Listed below are the density of states near the Fermi level and change in volume per atom of 17 point defects in crystals that contain boron, as calculated using PBEsol and the unnamed code.

```
crystal   crystal structure                                                               defect  DOS within 0.4 eV of the Fermi level (states/eV per atom)  change in volume (%)
MoB4                   Immm                                           Cd-doped, cell of 25 atoms                                                       0.16                  6.64
Co2B                 I4/mcm                                                                25% P                                                       1.06                  5.41
NbB2                 P6/mmm                                                             6.25% Al                                                       0.32                  4.68
YB4                  P4/mbm                                           Ga-doped, cell of 40 atoms                                                       0.13                  4.15
YB6                   Pm-3m                                            P-doped, cell of 56 atoms                                                       0.14                  2.82
Co3NiB2                Cmmm                                                             5.56% Pt                                                       0.98                  1.92
NbB                    Cmcm                                            P-doped, cell of 28 atoms                                                       0.29                  1.85
ThB2C                  R-3m                                            O-doped, cell of 24 atoms                                                       0.28                  1.57
Ru2B3              P6_3/mmc                                                             2.38% Ga                                                       0.21                  1.47
GaBSb2                 P3m1                                           Si-doped, cell of 72 atoms                                                       0.13                  1.21
Ta5B6                  Cmmm                                                              8.33% N                                                       0.28                  1.09
AlB2AsP2                 Cm  Si-doped, +3% biaxial strain in the (10-10) plane, cell of 24 atoms                                                       0.19                  0.99
Fe2B                 I4/mcm                                           Cu-doped, cell of 24 atoms                                                       0.85                  0.49
FeNiB2                I-4m2                                                               10% Cu                                                       0.55                  0.46
CoMo3B3                Cmcm                                           Mn-doped, cell of 42 atoms                                                       0.50                  0.26
W2B                  I4/mcm                                            V-doped, cell of 24 atoms                                                       0.54                 −0.89
B13C2                  R-3m                                                              7.69% N                                                       0.07                 −4.54
```

The change in volume per atom ranges from −4.54 % for B13C2 with 7.69% N to 6.64 % for Cd-doped MoB4. In the present data, the density of states near the Fermi level gives no reliable indication of the change in volume per atom.